Computed maximum atomic spin moments of some crystals of space group Immm

Using SIESTA 5.4.2, the maximum atomic spin moments of 8 crystals of space group Immm were calculated with PBE. The results are set out in the table below. The geometries were not relaxed with the method used here but beforehand with PBEsol. Note the difference in kind: the mean atomic mass comes from the formula, not from the calculations.

```
crystal    max. spin moment of an atom (μB)  mean atomic mass (u)
AlFeF5                                  3.7                  25.4
NaCr2CuF8                               2.9                  28.5
NaLiCr2F8                               2.8                  23.8
Co4Rh                                   1.7                  67.7
VW2N3                                   1.6                  76.8
HfTiTa2O8                               0.6                  59.7
WMoSi2O8                                0.5                  38.7
Ni2Au                                   0.5                 104.8
```

By and large, the maximum atomic spin moment falls as the mean atomic mass rises in this table, so that a higher mean atomic mass usually means a smaller maximum atomic spin moment. The tendency has exceptions. One is VW2N3, which has a higher mean atomic mass than WMoSi2O8 (76.8 u against 38.7 u) but a maximum atomic spin moment of 1.6 μB, larger than the 0.5 μB of WMoSi2O8. Among the crystals listed, 3 contain fluorine. Their maximum atomic spin moment averages 3.1 μB, compared with 1.0 μB for the others.